### Crystals that contain molybdenum compared by formation energy and Fermi velocity

For 7 crystals that contain molybdenum, the formation energy and Fermi velocity below were computed with optB86b-vdW using VASP 6.6.1.

<table>
<tr><th>crystal</th><th>structure</th><th>formation energy (eV/atom)</th><th>mean Fermi velocity (×10⁵ m/s)</th></tr>
<tr><td>AlMo</td><td>Cmme</td><td>0.0063</td><td>4.8</td></tr>
<tr><td>PtMoGe</td><td>I4mm</td><td>−0.0819</td><td>4.4</td></tr>
<tr><td>Pt2Mo</td><td>I4/mmm</td><td>−0.2279</td><td>2.3</td></tr>
<tr><td>HfMoGe</td><td>I4mm</td><td>−0.3090</td><td>3.1</td></tr>
<tr><td>VMoC</td><td>P3m1</td><td>−0.3620</td><td>4.6</td></tr>
<tr><td>WMoN2</td><td>Pmm2</td><td>−0.4340</td><td>5.2</td></tr>
<tr><td>VMoN2</td><td>P-6m2</td><td>−0.8619</td><td>3.6</td></tr>
</table>

No clear link between formation energy and Fermi velocity appears in these values. At the extremes of Fermi velocity stand WMoN2 with 5.2 ×10⁵ m/s and Pt2Mo with 2.3 ×10⁵ m/s.